Collected here are 10 films with (11-20) faces that contain gallium together with their work function and density of states near the Fermi level, as calculated in GPAW with PBE.

| crystal | crystal structure | film | work function (eV) | DOS within 0.2 eV of the Fermi level (states/eV per atom) |
|---|---|---|---|---|
| BaGaCu2(11-20) | R-3m | 4.3 Å | 2.9 | 0.894 |
| YGa2(11-20) | – | 13 Å, Ga at the surface | 4.3 | 0.639 |
| LiYGa4(11-20) | P-6m2 | 8.7 Å | 4.2 | 0.576 |
| Y3Ga4Pb2(11-20) | – | 13 Å, Pb at the surface | 4.0 | 0.479 |
| Ga3CoCu(11-20) | P3m1 | 8.2 Å | 4.6 | 0.478 |
| Y3Ga4Si2(11-20) | – | 13 Å, Si at the surface | 4.1 | 0.476 |
| GaAg2Sn(11-20) | P-6m2 | 4.8 Å | 4.4 | 0.446 |
| CaGa2GeTe(11-20) | P6_3mc | 6.4 Å | 3.9 | 0.385 |
| Li6Ga2InCd(11-20) | – | 9 Å, Cd at the surface | 3.7 | 0.373 |
| Li3GaIn(11-20) | – | 9 Å, In at the surface | 3.8 | 0.304 |

For these crystals, there is no evident connection between the density of states near the Fermi level and the work function. The largest work function belongs to Ga3CoCu(11-20) (4.6 eV) and the smallest to BaGaCu2(11-20) (2.9 eV).